Computed maximum zone-centre phonon frequency without LO shift, transverse speed of sound and Poisson's ratio for crystals that contain iron

We calculated the maximum zone-centre phonon frequency without LO shift, transverse speed of sound and Poisson's ratio of 13 crystals that contain iron using SevenNet-0 as implemented in SevenNet 0.13.0. The table below collects the values.

| crystal | max. phonon at Γ, no LO shift (cm⁻¹) | transverse speed of sound (km/s) | Poisson's ratio |
|---|---|---|---|
| Fe3Co4Pd4Pt (Pmm2) | 209.92 | 2.1 | 0.3394 |
| MnFe2Ni2Pt3 (Pmm2) | 198.78 | 1.8 | 0.3413 |
| MnFeNiPd (P4mm) | 303.14 | 2.3 | 0.2785 |
| FeMo7 (Im-3m) | 159.40 | 1.3 | 0.4666 |
| Ga2FeCo (Pmc2_1) | 239.06 | 1.9 | 0.3698 |
| FeCoNiPt (Pmmm) | 196.37 | 1.9 | 0.3285 |
| Fe2PdPt (Pmmm) | 177.74 | 2.2 | 0.3003 |
| Fe2NiPt (Pmmm) | 255.64 | 2.2 | 0.2973 |
| Fe4Ni5Pt (P2/m) | 277.13 | 2.2 | 0.3763 |
| Fe2Ni5Rh (Pmmm) | 277.21 | 2.5 | 0.3533 |
| MgFeCo2 (Heusler) | 351.77 | 2.7 | 0.3648 |
| Mn2Fe3Ni4Pd (P4mm) | 338.51 | 2.6 | 0.3154 |
| Fe8CoNi3 (P-3m1) | 382.85 | 2.7 | 0.3801 |

Crystals with a higher transverse speed of sound mostly had a higher maximum zone-centre phonon frequency without LO shift as well. One exception was Fe2PdPt compared with Ga2FeCo. Its transverse speed of sound was higher, at 2.2 km/s versus 1.9 km/s, but its maximum zone-centre phonon frequency without LO shift, at 177.74 cm⁻¹, was lower than the 239.06 cm⁻¹ of Ga2FeCo. No crystal in the table exceeded the maximum zone-centre phonon frequency without LO shift of Fe8CoNi3, which came to 382.85 cm⁻¹, and none fell below the 159.40 cm⁻¹ of FeMo7. Among the 6 crystals that contain platinum, the maximum zone-centre phonon frequency without LO shift averaged 219.26 cm⁻¹, against 293.13 cm⁻¹ among the rest.